The table lists the change in volume per atom and density of states near the Fermi level of 12 point defects in crystals that contain silicon, calculated with r2SCAN in VASP.

| crystal | crystal structure | defect | change in volume (%) | DOS within 0.4 eV of the Fermi level (states/eV per atom) |
|---|---|---|---|---|
| Si4Ge3C | R3m | 25% In | 6.82 | 0.155 |
| TaIrSi | Pnma | 25% Ga | 1.38 | 0.370 |
| WSi2 | I4/mmm | Ru-doped, cell of 27 atoms | 1.34 | 0.307 |
| NbWSi4 | C2/m | 8.33% Ga | 1.11 | 0.277 |
| TaSiAs | P4/nmm | Hf-doped, cell of 24 atoms | 1.03 | 0.234 |
| Ti4AlSi3 | I4/mmm | 8.33% As | 0.80 | 0.579 |
| ScNbSi | Fmmm | 8.33% Al | 0.69 | 0.589 |
| Si5Sn3 | P3m1 | 5% Al | 0.64 | 0.108 |
| Ti5TaSi2C4 | P3m1 | 16.7% Ga | 0.60 | 0.297 |
| HfReSi | P-62m | 11.1% Ga | 0.51 | 0.332 |
| NbSi2 | P6_422 | Mo-doped, cell of 27 atoms | -0.95 | 0.298 |
| SiGe2Pb | Pmm2 | Ga-doped, cell of 32 atoms | -2.27 | 0.123 |

At 6.82 %, the change in volume per atom of Si4Ge3C with 25% In is the largest in the table. That of Ga-doped SiGe2Pb, -2.27 %, is the smallest. No clear link between the change in volume per atom and the density of states near the Fermi level can be seen here.